Volume per atom, lattice parameter c and band gap in a set of crystals of space group P3m1

All of the numbers in the following table come from calculations with B1WC, run in VASP 6.6.1. They give the volume per atom, lattice parameter c and band gap of 6 crystals of space group P3m1.

<table>
<tr><th>crystal</th><th>volume per atom (Å³)</th><th>c (Å)</th><th>band gap (eV)</th></tr>
<tr><td>HfZnN2</td><td>11.8</td><td>5.243</td><td>3.40</td></tr>
<tr><td>HgCdTe2</td><td>34.0</td><td>7.484</td><td>0.67</td></tr>
<tr><td>MgHgTe2</td><td>33.6</td><td>7.415</td><td>1.08</td></tr>
<tr><td>HgZnTe2</td><td>30.8</td><td>7.280</td><td>0.93</td></tr>
<tr><td>ZrZnN2</td><td>12.0</td><td>5.243</td><td>3.25</td></tr>
<tr><td>TiZnN2</td><td>10.4</td><td>5.174</td><td>2.16</td></tr>
</table>

If we sort the table by lattice parameter c, HgCdTe2 comes out on top with 7.484 Å, and TiZnN2 sits at the bottom with 5.174 Å. There is a clear trend between the volume per atom and the lattice parameter c. On the whole, the crystals with a larger volume per atom also show a larger lattice parameter c. Averaged over the 3 crystals that contain tellurium, the lattice parameter c is 7.393 Å. For all the other crystals, the average is 5.220 Å.